Table of lattice parameter a and formation energy for crystals of space group Fm-3m that contain oxygen

For 11 crystals of space group Fm-3m that contain oxygen, the table gives the lattice parameter a and formation energy as calculated with r2SCAN+D3(BJ) in the unnamed plane-wave code.

```
crystal,a (Å),formation energy (eV/atom)
Sc6In2O,8.92,-1.0795
TiCd2SiO6,7.38,-2.3059
Ba2AlRuO6,7.87,-2.5789
Ca2AlRuO6,7.55,-2.6061
Sr2ZrPdO6,8.02,-2.6672
Sr2SiGeO6,7.43,-2.7970
KLiTa2O6,7.91,-2.8733
Ba2YSbO6,8.41,-3.0172
Ba2TiSiO6,7.75,-3.1895
Ca2TiSiO6,7.39,-3.3457
Ba2TaAlO6,7.95,-3.3523
```

Of all the crystals listed, Sc6In2O has the largest lattice parameter a (8.92 Å) and TiCd2SiO6 the smallest (7.38 Å). In this table, no clear link between the formation energy and the lattice parameter a can be seen. For the 4 crystals that contain silicon, the lattice parameter a averages 7.49 Å. The other crystals average 8.09 Å.